### Table of band gap, mean nearest-neighbour distance and electron affinity for films with (10-10) faces that contain selenium

The table below lists band gap, mean nearest-neighbour distance and electron affinity for 12 films with (10-10) faces that contain selenium, calculated with PBEsol in Quantum ESPRESSO 7.5.

```
crystal          crystal structure                     film  band gap (eV)  mean nearest-neighbour distance (Å)  electron affinity (eV)
Zn2SeS(10-10)               P6_3mc                   10.1 Å           1.59                               2.2994                    3.93
ZnSe(10-10)               wurtzite                   10.3 Å           1.69                               2.3898                    3.97
HgSe(10-10)                 P3_121                   13.5 Å           0.88                               2.5230                    4.75
Cd3Se2S(10-10)                   –   11 Å, S at the surface           1.20                               2.5325                    4.63
CdSe(10-10)                      –  11 Å, Se at the surface           1.11                               2.5873                    4.55
Cd3TeSe2(10-10)             P6_3mc                    3.8 Å           1.50                               2.6036                    3.84
CdPbSe2(10-10)              P6_3mc                    3.7 Å           1.18                               2.6394                    3.92
Pb4SeS3(10-10)                R-3m                    3.6 Å           0.76                               2.6590                    3.74
Cd3Te2Se(10-10)                  –  12 Å, Se at the surface           1.12                               2.6909                    4.38
Sn3Se2S(10-10)               P-3m1                    7.2 Å           0.63                               2.7141                    4.35
Pb3Te2Se(10-10)              P-3m1                    7.8 Å           0.56                               2.9569                    4.14
Pb6Te5Se(10-10)              P-3m1                    7.8 Å           0.53                               2.9861                    4.15
```

The table shows a tendency for band gap to be smaller where mean nearest-neighbour distance is larger. Compare Cd3TeSe2(10-10) and HgSe(10-10): Cd3TeSe2(10-10) has the larger mean nearest-neighbour distance (2.6036 Å, 2.5230 Å), yet its band gap of 1.50 eV is larger than that of HgSe(10-10), 0.88 eV.